## Densities for a set of crystals that contain platinum

For 12 crystals that contain platinum we calculated the densities with r2SCAN, using the unnamed code, and collected the results in the table below. No calculation went into the mean atomic mass. It is derived from the formula of each crystal.

| crystal | density (g/cm³) | mean atomic mass (u) |
|---|---|---|
| PtS2 (fluorite) | 8.2 | 86 |
| PtSe2 (rutile) | 8.9 | 118 |
| Pt2Ge (P-62m) | 16.6 | 154 |
| Al3Pt2 (P-3m1) | 9.8 | 94 |
| Pt3Pb (Cu3Au type) | 19.2 | 198 |
| PtGe (Pnma) | 13.5 | 134 |
| SrPtAs (P6_3/mmc) | 8.3 | 119 |
| PtGe (CsCl type) | 14.1 | 134 |
| FePt (CsCl type) | 14.7 | 125 |
| PtSb2 (fluorite) | 10.1 | 146 |
| In2Pt (Fm-3m) | 10.7 | 142 |
| Sr2CdPt2 (Immm) | 9.0 | 136 |

Of the crystals listed, Pt3Pb has the highest density (19.2 g/cm³) and PtS2 the lowest (8.2 g/cm³). Across the table, a higher density tends to go with a higher mean atomic mass. FePt and PtSb2 go against this tendency. FePt has the higher density of the two (14.7 g/cm³ against 10.1 g/cm³), yet its mean atomic mass (125 u) is lower than that of PtSb2 (146 u). The atoms of PtSb2 are heavier than those of FePt, but each takes up 23.9 Å³, against 14.2 Å³ in FePt. That is why PtSb2 has the lower density.